Density, minimum direct gap and volume per atom of crystals that contain antimony

The following table collects calculated density, minimum direct gap and volume per atom for 6 crystals that contain antimony. We obtain them with PBE in GPAW 26.7.0. The formula alone fixes the mean atomic mass, so this column does not depend on the calculations.

```
crystal    structure  density (g/cm³)  mean atomic mass (u)  minimum direct gap (eV)  volume per atom (Å³)
CuSbSe2         Pnma              5.8                    86                     0.63                 24.57
AlBSbAs          R3m              4.6                    59                     1.08                 21.11
Al3InSb4        Pmm2              4.5                    85                     0.72                 31.41
LiSbTe2          R3m              4.3                    96                     0.70                 36.72
RbSb2           C2/m              4.3                   110                     0.70                 42.20
Na4VSbAs4       I222              3.4                    56                     1.18                 27.65
```

The smallest minimum direct gap belongs to CuSbSe2 (0.63 eV), the largest minimum direct gap to Na4VSbAs4 (1.18 eV). In most cases, a crystal with a larger minimum direct gap shows a lower mean atomic mass. The tendency does not hold for RbSb2 and CuSbSe2. Although RbSb2 has a larger minimum direct gap (0.70 eV against 0.63 eV), its mean atomic mass is higher than that of CuSbSe2 (110 u against 86 u). Because PBE usually overestimates volumes slightly, the densities it gives are usually slightly too low.